The Poisson's ratio, bulk modulus and elastic constant C11 of 9 crystals that contain indium are collected here. Each value is the result of a calculation with PET-OMat-S+D3(BJ) in UPET 0.3.1.

| crystal | structure | Poisson's ratio | bulk modulus (GPa) | C11 (GPa) |
|---|---|---|---|---|
| Ga3InSb4 | P-43m | 0.275 | 47 | 69 |
| Ga2InSb3 | P3m1 | 0.284 | 46 | 81 |
| AlIn3Sb3P | R3m | 0.296 | 49 | 86 |
| Ga4In4Sb4AsP3 | P3m1 | 0.288 | 55 | 94 |
| AlIn4As5 | I-4m2 | 0.292 | 57 | 99 |
| AlInS3 | R3c | 0.327 | 86 | 148 |
| AlGa2In3N6 | P3m1 | 0.293 | 149 | 247 |
| InAlN2 | P3m1 | 0.281 | 156 | 262 |
| InB5N6 | P-62m | 0.267 | 150 | 730 |

The elastic constant C11 ranges from 69 GPa for Ga3InSb4 to 730 GPa for InB5N6. In most pairs of crystals, the one with the higher elastic constant C11 also has the higher bulk modulus. Ga2InSb3 and Ga3InSb4 go against this. Although Ga2InSb3 has the higher elastic constant C11 of the two (81 GPa and 69 GPa), its bulk modulus of 46 GPa is lower than the 47 GPa of Ga3InSb4. Crystals that contain nitrogen, 3 in all, average 413 GPa in elastic constant C11, against 96 GPa for the rest.